Computed density of states near the Fermi level and Fermi velocity for a set of crystals of three elements

Below we give the density of states near the Fermi level and Fermi velocity for 11 crystals of three elements, as calculated with LDA (VWN) in FLEUR MaX-R8.1. We relax all crystal structures with PBEsol before these calculations. We obtain the mean atomic mass from the chemical formula, not from the calculations.

```
crystal            DOS within 0.2 eV of the Fermi level (states/eV per atom)  mean Fermi velocity (×10⁵ m/s)  mean atomic mass (u)
Al2PN (R-3m)                                                           0.205                            8.24                  24.7
Zr2CN (P4/mmm)                                                         0.252                            7.97                  52.1
Ti2CN (R-3m)                                                           0.326                            6.08                  30.4
Li2AlRh (F-43m)                                                        0.329                            7.79                  35.9
ZrTiN2 (P4/mmm)                                                        0.405                            7.48                  41.8
MnZn2Au (P4/mmm)                                                       0.463                            5.28                  95.7
VMoN2 (Pmm2)                                                           0.472                            3.92                  43.7
TiCuS2 (P-3m1)                                                         0.607                            3.48                  43.9
TiTaAl2 (Pmmm)                                                         0.652                            4.12                  70.7
LiCuO2 (P3m1)                                                          1.090                            1.27                  25.6
Ni2MoSn (Heusler)                                                      1.304                            2.22                  83.0
```

The density of states near the Fermi level and the Fermi velocity run in opposite directions: where the density of states near the Fermi level is higher, the Fermi velocity is usually lower. Compared with Ti2CN, Li2AlRh has a higher density of states near the Fermi level (0.329 states/eV per atom against 0.326 states/eV per atom), yet a higher Fermi velocity (7.79 ×10⁵ m/s against 6.08 ×10⁵ m/s), contrary to the trend. Al2PN has the highest Fermi velocity in the table (8.24 ×10⁵ m/s), and LiCuO2 has the lowest Fermi velocity (1.27 ×10⁵ m/s).